# Properties of vanadium-doped crystals: maximum atomic spin moment and substitution energy

Using the unnamed code, the maximum atomic spin moment and substitution energy of 13 vanadium-doped crystals were calculated with PBEsol. The results are tabulated below.

| crystal | crystal structure | defect | max. spin moment of an atom (μB) | substitution energy (eV) |
|---|---|---|---|---|
| Sr2ZnMoO6 | I4/m | V-doped, cell of 40 atoms | 0.08 | 0.94 |
| CaMoO4 | I4_1/a | V-doped, cell of 48 atoms | 0.15 | 1.28 |
| K3NaSe2O8 | P-3m1 | V-doped, cell of 42 atoms | 0.33 | -3.54 |
| HfTiO4 | I-4m2 | V-doped, cell of 30 atoms | 0.68 | 2.74 |
| Ge3N4 | P31c | V-doped, cell of 28 atoms | 0.74 | -0.72 |
| La2Ti2O7 | Fd-3m | V-doped, cell of 44 atoms | 0.76 | 2.62 |
| CaTiGeO5 | C2/c | V-doped, cell of 32 atoms | 0.78 | 2.32 |
| CdGeP2 | I-42d | V-doped, cell of 32 atoms | 0.85 | 0.41 |
| Cu2SiS3 | Cc | V-doped, cell of 36 atoms | 0.96 | -0.29 |
| Ba2TiRuO6 | Fm-3m | V-doped, cell of 40 atoms | 1.05 | 1.97 |
| AuSn | NiAs type | V-doped, cell of 32 atoms | 1.98 | 1.19 |
| MnCrAs | P4/nmm | V-doped, cell of 24 atoms | 2.70 | -0.47 |
| MnPt | P4/mmm | V-doped, cell of 32 atoms | 3.46 | -0.28 |

Within this set, the substitution energy and the maximum atomic spin moment vary without a clear connection. The mean maximum atomic spin moment is 0.55 μB for the 7 crystals that contain oxygen and 1.78 μB for all others.

The defects are neutral, and their energies are given for atoms exchanged with the pure elements.